### Table of substitution energy and density of states near the Fermi level for point defects in crystals that contain aluminium

For 14 point defects in crystals that contain aluminium, we report the substitution energy and density of states near the Fermi level as obtained from calculations with LDA, run in Quantum ESPRESSO.

| crystal | crystal structure | defect | substitution energy (eV) | DOS within 0.4 eV of the Fermi level (states/eV per atom) |
|---|---|---|---|---|
| AlNi | CsCl type | In-doped, cell of 32 atoms | 1.48 | 0.40 |
| TiAl3Mo3 | R3 | V-doped, cell of 35 atoms | 0.10 | 0.77 |
| Al5GaPN5 | P3m1 | Hg-doped, cell of 36 atoms | 4.17 | 0.03 |
| Al2InAsN2 | I-4m2 | Fe-doped, cell of 30 atoms | 0.85 | 0.28 |
| AlInSbN | R3m | Si-doped, cell of 28 atoms | 0.68 | 0.22 |
| MgAl2InSi2 | Pmn2_1 | Sb-doped, cell of 24 atoms | 0.08 | 0.34 |
| Al2Cu | I4/mcm | Ni-doped, cell of 24 atoms | −0.92 | 0.36 |
| Al6Co | R-3m | Sn-doped, cell of 28 atoms | 0.98 | 0.50 |
| Ta3AlC2 | P6_3/mmc | Si-doped, cell of 48 atoms | 0.24 | 0.22 |
| Al3InC3 | P-6m2 | Tl-doped, cell of 28 atoms | 0.48 | 0.26 |
| AlRu | CsCl type | Si-doped, cell of 32 atoms | −0.59 | 0.68 |
| Ti4AlInC2 | P-6m2 | Si-doped, cell of 32 atoms | −0.55 | 0.36 |
| NbCrAlC | P6_3mc | Ge-doped, cell of 32 atoms | 3.06 | 0.62 |
| TiAl2 | I4_1/amd | Zn-doped, cell of 24 atoms | 0.28 | 0.44 |

- No clear trend connects the substitution energy with the density of states near the Fermi level here.
- Splitting the table into the 3 crystals that contain nitrogen and all others gives mean densities of states near the Fermi level of 0.18 states/eV per atom and 0.45 states/eV per atom, respectively.
- The density of states near the Fermi level is highest for V-doped TiAl3Mo3, with 0.77 states/eV per atom, and lowest for Hg-doped Al5GaPN5, with 0.03 states/eV per atom.

The defects considered here are neutral, with energies given for atoms exchanged with the pure elements.